# Band gaps of crystals of space group R3m that contain oxygen

The table lists the band gaps of 12 crystals of space group R3m that contain oxygen, calculated with PBE in VASP 6.6.1. The formula alone sets the mean atomic mass, so this column is not a calculated result.

```
crystal   band gap (eV)  mean atomic mass (u)
H3ClO               5.5                  10.9
HfSiO4              3.4                  45.1
La3Hf2O3            0.0                 102.7
In2Te2O             0.3                 100.2
NaCNO               4.4                  16.3
Bi2Te2O             1.1                 137.8
Al3Bi2O             0.0                  85.8
CsZnSbO3            1.9                  61.3
Cd2SO               0.0                  68.2
In3BiO3             0.4                  85.9
Y3ScO6              3.0                  40.8
BaTiO3              2.3                  46.6
```

The mean atomic mass and the band gap mostly move in opposite directions across the table. Compare Bi2Te2O and Al3Bi2O. The mean atomic mass of Bi2Te2O is higher, 137.8 u against 85.8 u, yet its band gap of 1.1 eV is larger than the 0.0 eV of Al3Bi2O. We see a further exception in In2Te2O versus Cd2SO. The mean atomic mass of In2Te2O is higher (100.2 u against 68.2 u for Cd2SO), and still the band gap of In2Te2O is larger, at 0.3 eV against 0.0 eV. The band gaps here come from PBE, which usually gives values smaller than measured ones.